Each row of the table is one of 16 germanium vacancies. The outward shift of the neighbours and maximum shift of a host atom are given for each. The calculations used PBE and were run in GPAW.

```
crystal      crystal structure                                                               defect  mean outward shift of neighbours (Å)  max. shift of a host atom (Å)
Si2GeC                    P3m1                           Ge vacancy (site 2 of 3), cell of 35 atoms                                -0.464                          0.528
Ge2SnTe2Se                P3m1                           Ge vacancy (6-fold site), cell of 23 atoms                                 0.028                          0.497
KAgGeF6                  F-43m                                         Ge vacancy, cell of 35 atoms                                 0.494                          0.503
WSiGe                     I4mm  Ge vacancy, −1% biaxial strain in the (001) plane, cell of 26 atoms                                -0.037                          0.224
Si2Ge3Sn                  Imm2                 Ge vacancy (next to 2 Ge and 2 Si), cell of 29 atoms                                -0.293                          0.469
Si6Ge5C                   P3m1                           Ge vacancy (site 4 of 5), cell of 35 atoms                                -0.661                          2.469
SiGe9                      R3m                           Ge vacancy (site 6 of 9), cell of 29 atoms                                -0.295                          0.323
Si2Ge                     C2/m                                         Ge vacancy, cell of 35 atoms                                -0.157                          0.180
SiGe15                      Pm                          Ge vacancy (site 2 of 15), cell of 31 atoms                                -0.255                          0.288
GePb3C2                   P3m1                                         Ge vacancy, cell of 23 atoms                                -0.345                          0.711
Ge9Sn                       Cm                           Ge vacancy (site 6 of 9), cell of 29 atoms                                -0.339                          0.421
Si3Ge                      R-3                                         Ge vacancy, cell of 31 atoms                                -0.402                          1.197
SiGe3                     P3m1                           Ge vacancy (site 9 of 9), cell of 35 atoms                                -0.622                          2.332
Si5Ge3                    P3m1                           Ge vacancy (site 1 of 3), cell of 31 atoms                                -0.169                          0.196
GeBi2Te2Se2                  –                                  Ge vacancy, sheet, cell of 27 atoms                                -0.217                          0.235
SiGe                  wurtzite                                         Ge vacancy, cell of 35 atoms                                -0.238                          0.249
```

A rough rule holds in this set. A larger outward shift of the neighbours tends to come with a smaller maximum shift of a host atom. Treat it as a tendency only. Not every pair follows the trend. For the Ge vacancy in KAgGeF6 the outward shift of the neighbours is 0.494 Å and the maximum shift of a host atom is 0.503 Å. For the Ge vacancy in SiGe they are -0.238 Å and 0.249 Å. So the Ge vacancy in KAgGeF6 has the larger outward shift of the neighbours, but its maximum shift of a host atom is larger.